**Calculated band gap, electron affinity and ionisation energy of films that contain barium**

The values in this table come from HSE06@PBE calculations in GPAW and cover the band gap, electron affinity and ionisation energy of 7 films that contain barium. A relaxation with PBE precedes these calculations and supplies the crystal structures.

| crystal | crystal structure | film | band gap (eV) | electron affinity (eV) | ionisation energy (eV) |
|---|---|---|---|---|---|
| BaGa2As2(010) | P2_1/c | 20.2 Å | 1.12 | 3.4 | 4.51 |
| Ba2SO(11-20) | P3m1 | 6.9 Å | 3.00 | 1.6 | 4.55 |
| BaHgO2(11-20) | R-3m | 8.4 Å | 3.69 | 1.7 | 5.43 |
| BaClF(100) | P4/nmm | 11.1 Å | 6.19 | 1.0 | 7.16 |
| BaI2(010) | Pnma | 8.2 Å | 4.67 | 2.7 | 7.32 |
| BaPbCl4(110) | – | 10 Å, Pb at the surface | 4.81 | 3.0 | 7.80 |
| BaCa2F6(010) | Immm | 11.7 Å | 7.30 | 1.6 | 8.90 |

Of all entries, BaCa2F6(010) reaches the highest ionisation energy (8.90 eV), while BaGa2As2(010) shows the lowest (4.51 eV). The table shows a tendency for the ionisation energy to increase along with the band gap. Counter to this tendency, the ionisation energy of BaClF(100) (7.16 eV) is lower than that of BaI2(010) (7.32 eV), even though the band gap of BaClF(100) is larger (6.19 eV vs 4.67 eV).